**Crystals that contain zinc: Young's modulus, elastic constant C13 and elastic constant C12**

This table covers 15 crystals that contain zinc. The Young's modulus, elastic constant C13 and elastic constant C12 shown for each were calculated with PET-OMat-S, with UPET as the code.

| crystal | structure | Young's modulus (GPa) | C13 (GPa) | C12 (GPa) |
|---|---|---|---|---|
| Li2ZnAg4Pb | R-3m | 41.3 | 38.29 | 42 |
| ZnCd2Te2Se | I-4m2 | 41.4 | 33.26 | 20 |
| ZnAgAuGeTe4 | I-4 | 43.1 | 35.94 | 38 |
| Zn2SnTe2Se | P-3m1 | 52.8 | 36.19 | 40 |
| ZnTe | wurtzite | 53.6 | 19.00 | 31 |
| Zn5HgTeSe5 | P3m1 | 58.0 | 30.20 | 36 |
| ZnSiAsP | R3m | 68.6 | 34.92 | 66 |
| Mg2Zn5CdS8 | R3m | 68.7 | 37.41 | 45 |
| Zn5CdSe2S4 | P3m1 | 71.7 | 35.40 | 45 |
| MgZn5Se2S4 | P3m1 | 72.3 | 34.58 | 46 |
| ZnPbS2 | P4/mmm | 73.1 | 22.55 | 47 |
| ZnCu2SiSe4 | I-4 | 75.9 | 51.04 | 49 |
| Zn2BeSeS2 | P3m1 | 89.2 | 37.76 | 44 |
| ZnPd | P4/mmm | 137.0 | 124.05 | 91 |
| HfZn2Al | P4/mmm | 147.4 | 68.45 | 80 |

- Looking at the Young's modulus, HfZn2Al comes out on top with 147.4 GPa, and Li2ZnAg4Pb comes last with 41.3 GPa.
- As a rule of thumb for this table, the higher the elastic constant C12, the higher the Young's modulus, although the trend is not strict.
- For ZnSiAsP against Zn2BeSeS2 it works the other way: the higher elastic constant C12 belongs to ZnSiAsP (66 GPa against 44 GPa), but the Young's modulus of ZnSiAsP is lower (68.6 GPa against 89.2 GPa).
- Among the 5 crystals that contain tellurium, the mean Young's modulus comes to 49.8 GPa. The other crystals reach a mean of 84.5 GPa.